## Gallium-doped crystals that contain tin: distance to the site's neighbours, substitution energy and change in volume per atom

The workflow computed distance to the site's neighbours, substitution energy and change in volume per atom for 7 gallium-doped crystals that contain tin. It used PET-OMAD-S as the method and UPET 0.3.1 as the program. The results are collected in the following table.

| crystal | crystal structure | defect | mean distance to neighbours (Å) | substitution energy (eV) | change in volume (%) |
|---|---|---|---|---|---|
| Mg4SiSnO8 | F-43m | Ga-doped, cell of 28 atoms | 2.05 | 3.4 | 1.2 |
| LaNi2SiSn | I4mm | Ga-doped, cell of 25 atoms | 2.49 | 0.5 | 1.0 |
| NbSnS2 | P6_3/mmc | Ga-doped, cell of 32 atoms | 2.72 | 0.3 | -0.8 |
| Ge3SnC4 | Pm | Ga-doped, cell of 32 atoms | 2.04 | -0.1 | 0.2 |
| Si3Ge4Sn | I2_12_12_1 | Ga-doped, cell of 32 atoms | 2.42 | -0.1 | 0.4 |
| ZnPt6Sn | P4/mmm | Ga-doped, cell of 32 atoms | 2.76 | -0.5 | 0.2 |
| Cu2ZnSnS4 | I-42m | Ga-doped, cell of 32 atoms | 2.30 | -0.8 | -1.7 |

- As a rule, the change in volume per atom is larger in crystals whose substitution energy is higher.
- The tendency does not hold for every pair. For Ga-doped NbSnS2, the substitution energy is higher than for Ga-doped Ge3SnC4 (0.3 eV and -0.1 eV), but the change in volume per atom is smaller (-0.8 % and 0.2 %).
- Consider the 3 crystals that contain silicon. Their change in volume per atom averages 0.9 %. The remaining crystals average -0.5 %.
- Of all crystals in the table, Ga-doped Mg4SiSnO8 has the largest change in volume per atom, with 1.2 %. Ga-doped Cu2ZnSnS4 has the smallest, with -1.7 %.